**Calculated elastic constant C44, longitudinal speed of sound and Fermi velocity of crystals of space group P3m1**

The table lists the elastic constant C44, longitudinal speed of sound and Fermi velocity of 17 crystals of space group P3m1, which we calculate with PBEsol in the unnamed plane-wave code.

| crystal | C44 (GPa) | longitudinal speed of sound (km/s) | mean Fermi velocity (×10⁵ m/s) |
|---|---|---|---|
| VMoSiC | 176.4 | 7.712 | 2.5 |
| TiMoN | 105.4 | 7.630 | 5.0 |
| TiWN | 126.5 | 6.373 | 5.5 |
| TiNbB | 45.3 | 6.259 | 2.7 |
| HfMnN2 | 70.0 | 6.213 | 2.3 |
| NbWSiC | 177.0 | 6.155 | 3.0 |
| Ti2AlRu | 48.4 | 5.972 | 2.6 |
| WGeC2 | 62.1 | 5.954 | 5.3 |
| HfMoN | 102.5 | 5.875 | 5.8 |
| AlNiCu | 59.0 | 5.804 | 4.9 |
| TaMoN | 102.2 | 5.747 | 5.6 |
| Ge3C | 50.5 | 5.318 | 4.6 |
| AlCuIr | 62.7 | 5.125 | 5.6 |
| AlCuPt | 60.8 | 4.679 | 7.0 |
| TiCuAg2 | 31.6 | 4.338 | 4.5 |
| GaCuAg | 24.8 | 4.077 | 9.8 |
| InAuPd2 | 42.4 | 3.695 | 5.3 |

- Of all entries, VMoSiC shows the highest longitudinal speed of sound (7.712 km/s) and InAuPd2 the lowest longitudinal speed of sound (3.695 km/s).
- As a tendency, the table pairs a higher longitudinal speed of sound with a higher elastic constant C44.
- TiNbB and TaMoN go against this tendency. The longitudinal speed of sound of TiNbB is higher (6.259 km/s against 5.747 km/s), yet its elastic constant C44 is lower (45.3 GPa against 102.2 GPa).
- Among the crystals that contain molybdenum, 4 in all, the mean longitudinal speed of sound is 6.741 km/s. For the rest it is 5.382 km/s.